# Calculated density of states near the Fermi level and maximum shift of a host atom of point defects in crystals that contain tungsten

We calculated the density of states near the Fermi level and maximum shift of a host atom of 13 point defects in crystals that contain tungsten. The method was rev-vdW-DF2, and the program was VASP.

| crystal | crystal structure | defect | DOS within 0.4 eV of the Fermi level (states/eV per atom) | max. shift of a host atom (Å) |
|---|---|---|---|---|
| TaWSe4 | P-3m1 | Ta vacancy, cell of 35 atoms | 0.36 | 0.07 |
| NbWS4 | P-6m2 | W vacancy, cell of 23 atoms | 0.68 | 0.09 |
| NbW3Se8 | Pmm2 | Se vacancy (site 1 of 4), cell of 23 atoms | 0.40 | 0.09 |
| NbW2MoS8 | Pmm2 | W vacancy (site 1 of 2), cell of 23 atoms | 0.59 | 0.09 |
| NbW3SeS7 | P3m1 | S-on-W antisite (site 2 of 3), cell of 36 atoms | 0.28 | 0.11 |
| TiWSe2S2 | P-6m2 | S-on-W antisite, cell of 24 atoms | 0.51 | 0.12 |
| Nb2WMoSe8 | Pmm2 | He interstitial, cell of 25 atoms | 0.51 | 0.13 |
| WSnSe2S2 | P3m1 | S vacancy (next to 3 W), cell of 23 atoms | 0.36 | 0.18 |
| NbWTe4 | P-6m2 | O interstitial, cell of 25 atoms | 0.23 | 0.21 |
| NbWSe4 | P-6m2 | Se vacancy (next to 3 Nb), cell of 23 atoms | 0.27 | 0.32 |
| HfWSe2S2 | P3m1 | Se vacancy (next to 3 Hf), cell of 23 atoms | 0.26 | 0.49 |
| TiWMo2Te8 | Pmm2 | Te vacancy (next to 1 Mo and 2 Ti), cell of 23 atoms | 0.26 | 0.53 |
| HfWTe2S2 | P-6m2 | S vacancy, cell of 23 atoms | 0.35 | 0.96 |

Of all crystals here, the S vacancy in HfWTe2S2 has the largest maximum shift of a host atom. Its value is 0.96 Å. The smallest maximum shift of a host atom belongs to the Ta vacancy in TaWSe4, with 0.07 Å. The density of states near the Fermi level and the maximum shift of a host atom tend to move in opposite ways. A higher density of states near the Fermi level usually comes with a smaller maximum shift of a host atom. Compare the S vacancy in HfWTe2S2 and the O interstitial in NbWTe4: density of states near the Fermi level 0.35 states/eV per atom and 0.23 states/eV per atom, maximum shift of a host atom 0.96 Å and 0.21 Å. Here the crystal with the higher density of states near the Fermi level has the larger maximum shift of a host atom, against the trend. The mean maximum shift of a host atom is 0.57 Å for the 3 crystals that contain tellurium, and 0.17 Å for the rest.